# Effective electron mass, shear modulus, effective hole mass and lattice parameter a in a set of crystals with the half-Heusler structure that contain antimony

We used GPAW 26.7.0 with r2SCAN to calculate the effective electron mass, shear modulus, effective hole mass and lattice parameter a of 7 crystals with the half-Heusler structure that contain antimony. The table shows what came out.

```
crystal,electron mass (mₑ),shear modulus (GPa),hole mass (mₑ),a (Å)
ScPtSb,1.1,59,0.21,6.356
ScPdSb,0.8,50,0.27,6.347
ScNiSb,0.8,74,0.31,6.077
YNiSb,0.8,62,0.23,6.326
LuNiSb,0.7,69,0.21,6.223
TaFeSb,0.4,98,0.92,5.920
NbFeSb,0.3,88,0.92,5.927
```

- The shear modulus ranges from 50 GPa for ScPdSb up to 98 GPa for TaFeSb.
- Most of the time, the crystals whose lattice parameter a is larger are the ones whose shear modulus is lower.
- ScPtSb and ScPdSb depart from this pattern. The lattice parameter a is larger for ScPtSb (6.356 Å) than for ScPdSb (6.347 Å), yet the shear modulus of ScPtSb, at 59 GPa, is higher than the 50 GPa found for ScPdSb.